## Films that contain iron: calculated mean nearest-neighbour distance and surface energy

The following table gives the mean nearest-neighbour distance and surface energy of 17 films that contain iron, as calculated with SevenNet-l3i5 in SevenNet 0.13.0.

| crystal | crystal structure | film | mean nearest-neighbour distance (Å) | surface energy (J/m²) |
|---|---|---|---|---|
| BaFe2AsP(100) | I4mm | 5.8 Å | 2.418 | 0.974 |
| FeSe2(010) | Pnnm | 14.5 Å | 2.343 | 0.874 |
| AlFeF5(100) | Immm | 7.2 Å | 1.823 | 0.561 |
| MnFeNi(11-20) | P3m1 | 3.6 Å | 2.306 | 2.199 |
| LaFeSi(100) | P4/nmm | 8.1 Å | 2.426 | 1.034 |
| Al6FeMo(010) | C2/m | 7.3 Å | 2.545 | 1.495 |
| CaFe2As2(101) | I4/mmm | 7.3 Å | 2.452 | 0.918 |
| BaFe2S3(110) | Cmcm | 6.8 Å | 2.307 | 0.191 |
| Fe2Ni(001) | I4/mmm | 5.6 Å | 2.512 | 2.677 |
| FePt(11-20) | R-3m | 4.0 Å | 2.498 | 2.099 |
| FeNi(11-20) | R-3m | 8.8 Å | 2.418 | 1.780 |
| FeCoNi(001) | P2/m | 6.1 Å | 2.448 | 1.876 |
| AlFe(110) | CsCl type | 8.1 Å | 2.473 | 1.599 |
| Fe2CoCu(110) | Pmmm | 6.2 Å | 2.418 | 2.161 |
| ScTaFeCo(110) | P4mm | 6.5 Å | 2.514 | 1.523 |
| KFe2As2(101) | I4/mmm | 3.6 Å | 2.514 | 1.046 |
| YFe2Si2(100) | I4/mmm | 7.8 Å | 2.354 | 1.883 |

No clear relation between the mean nearest-neighbour distance and the surface energy was evident in this table. For MnFeNi(11-20) and BaFe2S3(110), the mean nearest-neighbour distance nearly coincided (2.306 Å against 2.307 Å), but the surface energy did not (2.199 J/m² against 0.191 J/m²).